## Calculated longitudinal speed of sound, mean nearest-neighbour distance and Young's modulus of crystals that contain aluminium

Below are calculated values for 16 crystals that contain aluminium. The table gives the longitudinal speed of sound, mean nearest-neighbour distance and Young's modulus, computed with PET-OMAD-S in UPET.

```
crystal,structure,longitudinal speed of sound (km/s),mean nearest-neighbour distance (Å),Young's modulus (GPa)
TiAl2B6,R-3m,10.850,1.939,381.49
YSc2AlN4,Pm,7.245,2.032,137.05
YSc2AlGaIn3N8,Cm,6.953,2.213,256.67
Al2Mo,CdI2 type,6.825,2.602,200.49
Al3AsP2,P-3m1,6.565,2.523,119.11
BeAl2Rh3,P-3m1,6.246,2.492,255.25
TiAlNi2,Heusler,6.233,2.524,172.27
Al2GaAsP2,I-4m2,6.178,2.384,103.35
Al5SbAs2P2,R3m,5.787,2.425,87.70
Al3Cu4,C2/m,5.424,2.533,125.75
Al5GaIn6As2P10,P1,5.341,2.419,87.24
Al3Ga6In2SbP12,C2,5.237,2.385,71.33
Nb3Al2W3,R32,5.176,2.592,224.65
Al2Cu,I4/mmm,5.120,2.603,52.16
ZnAl4CdSe8,C2,3.902,2.422,55.91
AlIn5Sb4P2,P3m1,3.782,2.648,53.78
```

As a tendency, the longitudinal speed of sound is higher in crystals whose Young's modulus is higher. Nb3Al2W3 and Al3AsP2 break the tendency. With 224.65 GPa, Nb3Al2W3 has a higher Young's modulus than Al3AsP2, which has 119.11 GPa. Yet the longitudinal speed of sound of Nb3Al2W3, 5.176 km/s, is lower than that of Al3AsP2, 6.565 km/s. At the top of the range in longitudinal speed of sound is TiAl2B6, with 10.850 km/s. At the bottom is AlIn5Sb4P2, with 3.782 km/s. Calculations of this kind do not tell us whether each crystal can be made. Some of them exist only on paper.